**Table: lattice parameter b, lattice parameter c and volume per atom, crystals of space group C222 that contain tin**

Table of lattice parameter b, lattice parameter c and volume per atom, calculated with WC in SIESTA 5.4.2, covering 6 crystals of space group C222 that contain tin.

| crystal | b (Å) | c (Å) | volume per atom (Å³) |
|---|---|---|---|
| Ti2SnO6 | 10.15 | 6.429 | 20.88 |
| CoAuSn8 | 11.39 | 6.441 | 23.65 |
| CuAuSn8 | 11.64 | 6.511 | 24.58 |
| AuPdSn8 | 11.59 | 6.543 | 24.70 |
| AgAuSn8 | 11.72 | 6.625 | 25.45 |
| Sc4GeSnTe8 | 11.73 | 8.373 | 29.34 |

Listing by volume per atom or by lattice parameter c gives the same sequence throughout the table. Range of volume per atom: from 20.88 Å³ for Ti2SnO6 up to 29.34 Å³ for Sc4GeSnTe8.